Table of degree of spin polarisation near the Fermi level and net spin moment per atom for a set of crystals of space group P4/nmm

Listed below are the degree of spin polarisation near the Fermi level and net spin moment per atom of 8 crystals of space group P4/nmm. All values are calculated, with PBE as the method and FLEUR as the program. The geometries were not relaxed in the present calculations. They had been relaxed earlier with PBEsol.

```
crystal    degree of spin polarisation (%)  net moment per atom (μB)
Na2NdBiSb                               97                      0.71
VNiPd                                   30                      0.30
VMnAs                                    3                      0.77
BaMnSbF                                  0                      0.91
CoCu                                    59                      0.74
YMnGa                                   44                      0.78
CaMnSi                                   5                      0.61
YMnSi                                   41                      0.61
```

Within this set of crystals, the net spin moment per atom gives no reliable indication of the degree of spin polarisation near the Fermi level. VMnAs and YMnGa show that a similar net spin moment per atom need not imply a similar degree of spin polarisation near the Fermi level: their net spin moments per atom are 0.77 μB and 0.78 μB, their degrees of spin polarisation near the Fermi level 3 % and 44 %.